This table holds the bulk modulus, shear modulus, formation energy and mean nearest-neighbour distance for 7 crystals of space group R-3m. None of it is measured: the numbers were computed with PET-OMat-S, using UPET.

| crystal | bulk modulus (GPa) | shear modulus (GPa) | formation energy (eV/atom) | mean nearest-neighbour distance (Å) |
|---|---|---|---|---|
| Co4Rh | 176.0 | 102.99 | 0.064 | 2.487 |
| AlFe2Sn | 148.0 | 75.74 | 0.003 | 2.517 |
| Co3Pd2Si10 | 135.6 | 44.07 | −0.356 | 2.343 |
| Zn2TeSe | 66.9 | 29.32 | −0.274 | 2.754 |
| KAsS2 | 46.0 | 28.62 | −0.537 | 2.766 |
| Pb5TeSe2S2 | 45.5 | 23.47 | −0.520 | 3.081 |
| Ba2PBr | 25.0 | 14.63 | −1.636 | 3.293 |

Of all the entries, Co4Rh has the highest shear modulus, at 102.99 GPa, and Ba2PBr has the lowest, at 14.63 GPa. Sort the crystals by bulk modulus and you get exactly the same order as when you sort them by shear modulus, with no exception.